### Point defects in crystals that contain titanium: calculated change in volume per atom and distance to the site's neighbours

The values in the table were obtained from rev-vdW-DF2 calculations in VASP and cover the change in volume per atom and distance to the site's neighbours of 15 point defects in crystals that contain titanium.

| crystal | crystal structure | defect | change in volume (%) | mean distance to neighbours (Å) |
|---|---|---|---|---|
| ZrTi2S6 | P-3m1 | 16.7% Br | 1.38 | 2.76 |
| ZrHfTi2Se8 | P3m1 | 4.17% P | −0.95 | 2.44 |
| TiWMoS6 | P3m1 | 16.7% As | −0.58 | 2.60 |
| TiSeS | P-3m1 | Br-doped, cell of 24 atoms | 2.74 | 2.66 |
| TiMoTe3Se | P3m1 | Nb-doped, cell of 24 atoms | 0.17 | 2.78 |
| TiMoTe4 | P-6m2 | 6.25% Sb, +1.5% biaxial strain in the (0001) plane | −0.95 | 2.77 |
| Ti2TeSe3 | P3m1 | As-doped, cell of 24 atoms | 1.28 | 2.52 |
| TiWSe4 | P-6m2 | Nb-doped, cell of 24 atoms | 0.74 | 2.60 |
| ZrTi2Se3S3 | P3m1 | 16.7% As | −1.45 | 2.67 |
| TiMoS4 | P-6m2 | Re-doped, cell of 24 atoms | −1.32 | 2.41 |
| HfTiTe2Se2 | Pm | As-doped, cell of 24 atoms | −1.64 | 2.59 |
| TiTeSe | P-6m2 | Sb-doped, cell of 24 atoms | −1.35 | 2.92 |
| TiTaTe4 | P-3m1 | Mn-doped, cell of 24 atoms | −0.21 | 2.70 |
| TiWTe4 | P-6m2 | 6.25% Bi | 0.05 | 3.03 |
| TiTe2 | CdI2 type | 12.5% Bi, −1.6% biaxial strain in the (0001) plane | 0.35 | 2.92 |

In this set, the distance to the site's neighbours was largest for TiWTe4 with 6.25% Bi, with 3.03 Å, and smallest for Re-doped TiMoS4, with 2.41 Å. Comparing the distance to the site's neighbours with the change in volume per atom gave no clear pattern for the crystals in the table.